With HSE06 in VASP 6.6.1, we calculate the maximum gap near the Fermi level and maximum atomic spin moment of 12 aluminium vacancies and list them below. The structures come from an earlier relaxation with r2SCAN.

```
crystal,crystal structure,defect,max. gap near the Fermi level (eV),max. spin moment of an atom (μB)
ScAl5N6,R3,"Al vacancy (site 2 of 3), cell of 23 atoms",2.44,0.556
InAlSb2,R3m,"Al vacancy, cell of 27 atoms",0.73,0.061
AlAs,wurtzite,"Al vacancy, cell of 35 atoms",1.44,0.297
ScAl2GaO6,R3,"Al vacancy (site 1 of 2), cell of 39 atoms",4.60,0.595
Al5GaP6,Cm,"Al vacancy (site 3 of 5), cell of 35 atoms",1.02,0.300
Mg3Al2O6,R3m,"Al vacancy (6-fold site), cell of 43 atoms",3.29,0.457
Al3As2P,I-4m2,"Al vacancy (next to 4 As), cell of 29 atoms",1.02,0.292
ScAl2GaN4,Pm,"Al vacancy (site 2 of 2), cell of 31 atoms",2.20,0.559
InAlN2,P3m1,"Al vacancy, cell of 35 atoms",0.52,0.500
Al2O3,R-3,"Al vacancy (site 3 of 3), cell of 39 atoms",5.60,0.649
Al5GaN6,P3m1,"Al vacancy (site 1 of 5), cell of 47 atoms",1.75,0.543
Al6P5N,P31m,"Al vacancy (site 1 of 3), cell of 35 atoms",0.94,0.316
```

Where the maximum gap near the Fermi level is larger, the maximum atomic spin moment tends to be larger too. The Al vacancy in AlAs and the Al vacancy in InAlN2 break the tendency. The maximum gap near the Fermi level is larger for the Al vacancy in AlAs (1.44 eV, against 0.52 eV), while the maximum atomic spin moment is smaller for the Al vacancy in AlAs (0.297 μB, against 0.500 μB). If we take the 3 crystals that contain scandium, their maximum atomic spin moment averages 0.570 μB. The rest average 0.379 μB.